The work function and density of states near the Fermi level of films that contain aluminium

Here we summarize rev-vdW-DF2 calculations in VASP of the work function and density of states near the Fermi level for 11 films that contain aluminium. The structures used here come from an earlier relaxation with PBE.

| crystal | crystal structure | film | work function (eV) | DOS within 0.2 eV of the Fermi level (states/eV per atom) |
|---|---|---|---|---|
| AlNi3Si2(001) | – | 8 Å, Al at the surface | 4.197 | 0.414 |
| Al3Ga(010) | C2/m | 14.6 Å | 4.311 | 0.403 |
| Zn2Al5(001) | C2/m | 8.3 Å | 4.314 | 0.372 |
| Al2Ga(001) | Immm | 17.4 Å | 4.350 | 0.465 |
| Al2InNi3(11-20) | – | 8 Å, In at the surface | 4.435 | 0.706 |
| AlNi(11-20) | – | 8 Å, Al at the surface | 4.500 | 0.587 |
| TaAl3(100) | I4/mmm | 7.7 Å | 4.554 | 0.538 |
| Al2Ni3Sn(11-20) | – | 8 Å, Sn at the surface | 4.657 | 0.699 |
| Al2GaNi3(11-20) | – | 8 Å, Ga at the surface | 4.667 | 0.607 |
| MnAlGe(100) | P4/nmm | 9.7 Å | 4.745 | 0.569 |
| Al2CoRu(110) | Heusler | 6.2 Å | 4.954 | 1.004 |

The density of states near the Fermi level and the work function tend to move in the same direction here, so crystals with a higher density of states near the Fermi level generally have a larger work function. One exception is Al2InNi3(11-20), with a density of states near the Fermi level of 0.706 states/eV per atom and a work function of 4.435 eV, compared with MnAlGe(100), with a density of states near the Fermi level of 0.569 states/eV per atom and a work function of 4.745 eV. Its density of states near the Fermi level is higher, but its work function is smaller. The density of states near the Fermi level spans from 0.372 states/eV per atom for Zn2Al5(001) to 1.004 states/eV per atom for Al2CoRu(110).